Change in volume per atom and distance to the site's neighbours of point defects in crystals that contain titanium

The table holds calculated change in volume per atom and distance to the site's neighbours of 19 point defects in crystals that contain titanium. Method: PET-OMAD-S. Program: UPET.

```
crystal     crystal structure                      defect  change in volume (%)  mean distance to neighbours (Å)
TiMo3CN3                 P3m1                     8.33% W                 0.242                             2.09
Ti8C5                    R-3m                    3.12% Zr                 1.058                             2.23
TiAl2                    Cmmm  Ta-doped, cell of 36 atoms                 0.061                             2.82
TiSnSe                   P3m1  Cl-doped, cell of 27 atoms                 0.002                             2.40
Ti2Ga2GeSn               P4mm  As-doped, cell of 24 atoms                −1.379                             2.76
TiRuMo2N2                Imm2                       25% W                 0.208                             2.09
Ti5TaSi2C4               P3m1                    16.7% Ga                 0.539                             2.90
ZrTi3Si4                   Pm                    3.12% Al                 0.402                             2.64
Ti2Ta3C5                 C2/m                    11.1% Nb                 0.053                             2.21
TiTaAl4                  Amm2  Cd-doped, cell of 36 atoms                 0.716                             2.84
Ti3Mn8Al                 P3m1  Hf-doped, cell of 36 atoms                 1.018                             2.80
TiW2MoO8                   Cm                     6.25% N                 1.675                             1.94
Ti3VSi8                  C222  Ta-doped, cell of 24 atoms                 0.546                             2.68
Ti2GeC               P6_3/mmc                      25% Al                 1.174                             2.96
TiAl10Mo                  R-3  Ge-doped, cell of 48 atoms                 0.018                             2.81
Ti2AlN               P6_3/mmc                      25% Ga                −0.405                             2.86
Ti2SbP               P6_3/mmc                    12.5% Cd                 0.018                             2.86
TiZnIr2               Heusler                       25% W                 1.128                             2.63
TiTaCN                 P4/mmm  Sb-doped, cell of 32 atoms                 2.146                             2.20
```

The change in volume per atom varies without clear relation to the distance to the site's neighbours. The change in volume per atom is largest for Sb-doped TiTaCN (2.146 %) and smallest for As-doped Ti2Ga2GeSn (−1.379 %).